**The mean nearest-neighbour distance, effective electron mass and formation energy of crystals that contain antimony**

In the table I have put together the mean nearest-neighbour distance, effective electron mass and formation energy of 12 crystals that contain antimony. I calculated every value myself in VASP at the rev-vdW-DF2 level. Calculations of this kind say nothing about whether all of these crystals can be made, and a few of them have only been described on paper.

| crystal | mean nearest-neighbour distance (Å) | electron mass (mₑ) | formation energy (eV/atom) |
|---|---|---|---|
| AlSbO3 (P4mm) | 1.9116 | 0.332 | -2.2668 |
| TaSn2SbO6 (Amm2) | 2.0460 | 0.421 | -1.8715 |
| TaPb2SbO6 (Pmm2) | 2.0683 | 0.502 | -1.8442 |
| Sc3SbTe4Se2 (Pm) | 2.8053 | 0.636 | -1.0801 |
| ScSbTeSe2 (P2/m) | 2.7632 | 0.391 | -0.8384 |
| Sb2TeO2 (R3m) | 2.4958 | 0.335 | -0.6494 |
| ScBiSb2Te6 (R3m) | 3.0166 | 0.533 | -0.4143 |
| Sb2S3 (C2/m) | 2.5256 | 0.239 | -0.3489 |
| Ge2SbAsS5 (P3m1) | 2.6440 | 0.594 | -0.3061 |
| Bi3Sb3Te3Se4S2 (P1) | 2.8296 | 0.133 | -0.2587 |
| BiSbTeSe2 (P2/m) | 2.9146 | 0.113 | -0.2515 |
| Ge2BiSbTe5 (P3m1) | 3.0177 | 0.106 | -0.1384 |

Crystals with a higher formation energy mostly have a larger mean nearest-neighbour distance as well, though this is a tendency and not a strict rule. An example that breaks the pattern is Sb2S3 compared with Sc3SbTe4Se2. Its formation energy (-0.3489 eV/atom) is higher than that of Sc3SbTe4Se2 (-1.0801 eV/atom), and still its mean nearest-neighbour distance (2.5256 Å) is smaller than the 2.8053 Å of Sc3SbTe4Se2.